I used the unnamed code with r2SCAN to calculate the Young's modulus, formation energy, longitudinal speed of sound and transverse speed of sound of 8 crystals that contain oxygen. The table collects the results.

```
crystal	structure	Young's modulus (GPa)	formation energy (eV/atom)	longitudinal speed of sound (km/s)	transverse speed of sound (km/s)
BaCaSn2O6	P4/mmm	238.91	-2.3957	6.809	3.89
Mg2NbO3	P-3m1	329.39	-2.5880	8.419	4.98
SiO2	I-42d	66.76	-3.0209	5.495	3.75
ZnSnO3	R32	164.54	-1.7151	6.203	3.00
ScWO4	Cmmm	246.30	-2.8477	7.031	3.66
ZnCdO2	P4/mmm	161.47	-1.2758	5.712	2.83
ZnCdO2	P3m1	69.76	-1.3517	4.948	1.99
Zn2SeO	P-4m2	91.58	-1.1062	4.978	2.44
```

Crystals with a higher formation energy mostly have a lower transverse speed of sound. One deviation concerns BaCaSn2O6 and ScWO4: with -2.3957 eV/atom against -2.8477 eV/atom, BaCaSn2O6 has the higher formation energy, yet its transverse speed of sound, 3.89 km/s, is higher than the 3.66 km/s of ScWO4. I split the table into the 4 crystals that contain zinc and the others. The mean formation energy is -1.3622 eV/atom for the first group and -2.7131 eV/atom for the second. The formation energy ranges from -3.0209 eV/atom for SiO2 to -1.1062 eV/atom for Zn2SeO.